The distance to the site's neighbours, substitution energy, maximum atomic spin moment and density of states near the Fermi level tabulated here were calculated for 8 manganese-doped crystals. The calculations used r2SCAN+rVV10 and were run in the unnamed plane-wave code.

| crystal | crystal structure | defect | mean distance to neighbours (Å) | substitution energy (eV) | max. spin moment of an atom (μB) | DOS within 0.4 eV of the Fermi level (states/eV per atom) |
|---|---|---|---|---|---|---|
| TaV2 | cubic Laves | Mn-doped, cell of 24 atoms | 2.957 | 0.678 | 3.319 | 1.15 |
| FePt3 | P4/mmm | Mn-doped, cell of 32 atoms | 2.755 | -0.921 | 4.200 | 0.69 |
| WSi2 | I4/mmm | Mn-doped, cell of 27 atoms | 2.629 | 1.314 | 3.659 | 0.22 |
| MoSi2 | I4/mmm | Mn-doped, cell of 27 atoms | 2.560 | 1.292 | 1.258 | 0.14 |
| CuRh2Si | Heusler | Mn-doped, cell of 32 atoms | 2.536 | -0.782 | 3.912 | 0.37 |
| AlFeCo2 | Heusler | Mn-doped, cell of 32 atoms | 2.517 | 0.621 | 3.338 | 0.29 |
| Ta2Nb2C3 | R3m | Mn-doped, cell of 28 atoms | 2.107 | 1.046 | 3.030 | 0.32 |
| IrO2 | P4_2/mnm | Mn-doped, cell of 24 atoms | 1.915 | -3.047 | 2.565 | 0.42 |

The substitution energy ranges from -3.047 eV for Mn-doped IrO2 up to 1.314 eV for Mn-doped WSi2. There is a general tendency for the density of states near the Fermi level to be lower where the substitution energy is higher, although the pattern is not strict. Mn-doped TaV2 and Mn-doped CuRh2Si illustrate an exception: the substitution energy of Mn-doped TaV2 (0.678 eV) is higher than that of Mn-doped CuRh2Si (-0.782 eV), but the density of states near the Fermi level of Mn-doped TaV2 (1.15 states/eV per atom) is higher than that of Mn-doped CuRh2Si (0.37 states/eV per atom). All defects are taken as neutral, with energies referred to exchange of atoms with the pure elements.